Listed are 13 crystals that contain titanium together with their volume per atom and density. The values were calculated in VASP 6.6.1 with PBEsol. While the other quantities are calculated, the mean atomic mass is fixed by the chemical formula.

| crystal | volume per atom (Å³) | mean atomic mass (u) | density (g/cm³) |
|---|---|---|---|
| TiWTe8 (P422) | 28.00 | 125 | 7.4 |
| HfTiSe4 (P-4m2) | 21.78 | 90 | 6.9 |
| TiRu2 (I4_1/amd) | 14.04 | 83 | 9.9 |
| TiRu2 (I4/mcm) | 14.47 | 83 | 9.6 |
| ZrHfTi2Pb4O12 (I4mm) | 13.40 | 69 | 8.6 |
| ZrHf2TiN4 (I-4m2) | 11.04 | 69 | 10.4 |
| TiTa2NbC4 (R3m) | 10.73 | 69 | 10.7 |
| Ti6Ga16Ni7 (Fm-3m) | 13.85 | 63 | 7.5 |
| Ti2Al5W (P4/mmm) | 15.36 | 52 | 5.6 |
| TiCoNiSi2 (I-4m2) | 12.51 | 44 | 5.9 |
| Ti5Mo2C3N4 (Imm2) | 9.66 | 37 | 6.4 |
| LaTiAl2O6 (P4/mmm) | 9.99 | 34 | 5.6 |
| TiAl2N3 (Cmcm) | 10.23 | 24 | 3.9 |

In general, a larger volume per atom goes together with a higher mean atomic mass in this set, although the relation is not strict. Ti2Al5W and ZrHfTi2Pb4O12 illustrate that the relation is not strict: Ti2Al5W has the larger volume per atom of the two (15.36 Å³ against 13.40 Å³), yet the lower mean atomic mass (52 u against 69 u). Among the crystals listed, TiWTe8 has the largest volume per atom, at 28.00 Å³, and Ti5Mo2C3N4 the smallest, at 9.66 Å³. The 3 crystals that contain nitrogen have a mean volume per atom of 10.31 Å³, against 15.41 Å³ for the remaining entries.